### Results of a calculation of distance to the site's neighbours and maximum gap near the Fermi level for point defects in crystals that contain nitrogen

The following table gives calculated values of distance to the site's neighbours and maximum gap near the Fermi level for 16 point defects in crystals that contain nitrogen. The calculations were carried out in the unnamed plane-wave code at the PBEsol level.

```
crystal,crystal structure,defect,mean distance to neighbours (Å),max. gap near the Fermi level (eV)
SrTaNO2,C2/m,"Y-doped, cell of 40 atoms",2.788,1.461
YScN2,C2/m,"Cd-doped, cell of 32 atoms",2.454,0.498
HfNF,half-Heusler,"Y-doped, cell of 48 atoms",2.311,3.751
YScIn2N4,R-3m,"Mg-doped, cell of 32 atoms",2.299,1.881
TaNbN2,Cm,"Hf-doped, cell of 32 atoms",2.243,0.480
ScInN2,Cm,"O-doped, cell of 36 atoms",2.190,1.543
CuPN2,I-42d,5% Ge,2.175,0.599
PtN2,Pa-3,"Sb-doped, cell of 48 atoms",2.153,1.254
ZnSiN2,Pna2_1,"Cu-doped, cell of 32 atoms",2.036,2.650
Ge2SnN4,P2_1/m,"Sb-doped, cell of 42 atoms",2.024,0.857
Si3N4,P6_3/m,8.33% Nb,1.962,2.237
GaAlN2,P3m1,"C-doped, cell of 48 atoms",1.955,1.917
SiGeSnN4,Pm,12.5% C,1.907,0.482
Ge3N4,P6_3/m,4.17% Ni,1.856,0.792
Al2GaB2N5,R3m,"Si-doped, cell of 40 atoms",1.745,2.664
MgCN2,R-3m,"As-doped, cell of 64 atoms",1.716,2.927
```

Comparing the distance to the site's neighbours with the maximum gap near the Fermi level, we find no consistent pattern in these data. A close match in distance to the site's neighbours between Y-doped HfNF and Mg-doped YScIn2N4, 2.311 Å compared with 2.299 Å, does not carry over to the maximum gap near the Fermi level, which is 3.751 eV for the former and 1.881 eV for the latter. The distance to the site's neighbours spans a range from 1.716 Å for As-doped MgCN2 up to 2.788 Å for Y-doped SrTaNO2.